**Values of mean nearest-neighbour distance and work function across sheets that contain tantalum**

We ran PBEsol calculations in VASP on 21 sheets that contain tantalum and collected their mean nearest-neighbour distance and work function in the table below.

| crystal | mean nearest-neighbour distance (Å) | work function (eV) |
|---|---|---|
| Ta2PdSe6 | 2.5184 | 5.136 |
| ZrHfTaSe6 | 2.6168 | 4.988 |
| Ta2GeO2 | 2.0641 | 5.173 |
| TaAlTe4 | 2.7595 | 4.880 |
| TaW2S6 | 2.4082 | 5.790 |
| TaMoS4 | 2.4137 | 5.979 |
| ZrHf2TaSe8 | 2.6215 | 5.060 |
| TaCrTe4 | 2.6856 | 4.638 |
| Ta2SiTe2 | 2.6295 | 4.491 |
| Ta2Sn2Se5S3 | 2.5434 | 5.245 |
| TaSnSeS3 | 2.5026 | 5.371 |
| Ta3NbAl4Te16 | 2.7571 | 4.907 |
| TaMoSe4 | 2.5434 | 5.455 |
| TaCrSe4 | 2.4952 | 5.054 |
| Ta4BiSb3Se16 | 2.6143 | 5.424 |
| TaCrS4 | 2.3691 | 5.568 |
| Ta2SnSe2S4 | 2.5221 | 5.325 |
| TaNbTe4 | 2.7742 | 5.027 |
| HfTaSn2S8 | 2.5018 | 5.710 |
| Ta2Sn2Se3S5 | 2.5004 | 5.342 |
| Ta2SiS2 | 2.4956 | 5.047 |

Of all the entries, TaMoS4 has the largest work function, at 5.979 eV, and Ta2SiTe2 has the smallest, at 4.491 eV. Where the work function is larger, the mean nearest-neighbour distance is usually smaller. Take Ta4BiSb3Se16 (work function 5.424 eV, mean nearest-neighbour distance 2.6143 Å) and TaCrSe4 (work function 5.054 eV, mean nearest-neighbour distance 2.4952 Å). The first has the larger work function, but its mean nearest-neighbour distance is larger, which goes against the trend. We see the same kind of break with HfTaSn2S8 and Ta2GeO2 too. For work function, HfTaSn2S8 has 5.710 eV and Ta2GeO2 has 5.173 eV, so the work function of HfTaSn2S8 is larger. For mean nearest-neighbour distance, however, HfTaSn2S8 has 2.5018 Å and Ta2GeO2 has 2.0641 Å, which means the mean nearest-neighbour distance of HfTaSn2S8 is larger. The 5 crystals that contain tellurium have a mean work function of 4.789 eV. The others average 5.354 eV.